The Debye temperature, volume per atom and maximum zone-centre phonon frequency without LO shift given here for 8 crystals of space group Pmm2 are calculated values, obtained with PET-OMat-S in UPET.

| crystal | elastic Debye temperature (K) | volume per atom (Å³) | max. phonon at Γ, no LO shift (cm⁻¹) |
|---|---|---|---|
| Ti3TaSi4 | 480.3 | 15.2 | 403.4 |
| Fe2Co2Ni3Pd | 443.9 | 11.6 | 267.2 |
| Al4SbAsP2 | 399.2 | 23.6 | 389.5 |
| CuIrW2 | 316.8 | 14.7 | 218.5 |
| InCu6Bi | 250.6 | 15.3 | 211.3 |
| Cu5AgSn2 | 244.1 | 15.4 | 202.6 |
| Co3Ag3Sn2 | 209.0 | 16.3 | 189.8 |
| Ge5Pb3 | 140.9 | 30.8 | 232.2 |

The highest maximum zone-centre phonon frequency without LO shift in the table is found for Ti3TaSi4 (403.4 cm⁻¹), the lowest for Co3Ag3Sn2 (189.8 cm⁻¹). Crystals with a higher maximum zone-centre phonon frequency without LO shift tend to have a higher Debye temperature as well. The tendency is not followed by Ge5Pb3 and InCu6Bi. Although the maximum zone-centre phonon frequency without LO shift of Ge5Pb3 is higher (232.2 cm⁻¹ against 211.3 cm⁻¹), its Debye temperature is lower than that of InCu6Bi (140.9 K against 250.6 K).